### Computed densities of states near the Fermi level of crystals that contain titanium

I ran rSCAN calculations in VASP for 12 crystals that contain titanium, and the table gives the densities of states near the Fermi level that came out of them. The crystal structures used here had already been relaxed with r2SCAN. I did not calculate the mean atomic mass. It comes directly from the chemical formula.

```
crystal,structure,DOS within 0.2 eV of the Fermi level (states/eV per atom),mean atomic mass (u)
Hf4TiC2N3,R3m,0.245,82.79
Hf3TiCN3,P4mm,0.309,79.67
TiNi3Ru3Mo,P4mm,0.725,77.89
Ti3NbMo4,P4/mmm,1.367,77.54
HfTi2WSi4,Pm,0.489,71.30
ZrHfTi2Si4,Pmmm,0.521,59.72
TiTaSn2O6,Pmm2,0.281,56.22
HfTiVN3,P3m1,0.481,53.22
Ti3Nb2N5,I4/mmm,0.439,39.94
Ti2N,I4_1/amd,0.419,36.58
Ti3Al5,Pmmm,0.532,34.81
Ti4VCN4,Immm,0.460,31.04
```

The density of states near the Fermi level ranges from 0.245 states/eV per atom for Hf4TiC2N3 to 1.367 states/eV per atom for Ti3NbMo4. As far as this table goes, the density of states near the Fermi level does not follow the mean atomic mass in any recognisable way.